The distance to the site's neighbours and change in volume per atom of 6 germanium-doped crystals that contain silicon were calculated with PBEsol in VASP, and the results are collected in the following table.

```
crystal,crystal structure,defect,mean distance to neighbours (Å),change in volume (%)
SrGaSiH,P3m1,"Ge-doped, cell of 36 atoms",1.7303,0.07
Mg2Si,antifluorite,"Ge-doped, cell of 24 atoms",2.7460,0.16
Si,R-3m,"Ge-doped, +1% biaxial strain in the (111) plane, cell of 32 atoms",2.4011,0.17
NbSiAs,P4/nmm,"Ge-doped, cell of 24 atoms",2.5816,0.57
SrSi2,P4_132,"Ge-doped, cell of 24 atoms",2.4452,0.59
SiC,R3m,"Ge-doped, cell of 40 atoms",2.1536,4.05
```

Neither a rising nor a falling trend of the change in volume per atom with the distance to the site's neighbours can be identified in these data. With 2.7460 Å, Ge-doped Mg2Si has the largest distance to the site's neighbours of all entries, whereas the distance to the site's neighbours of Ge-doped SrGaSiH, 1.7303 Å, is the smallest.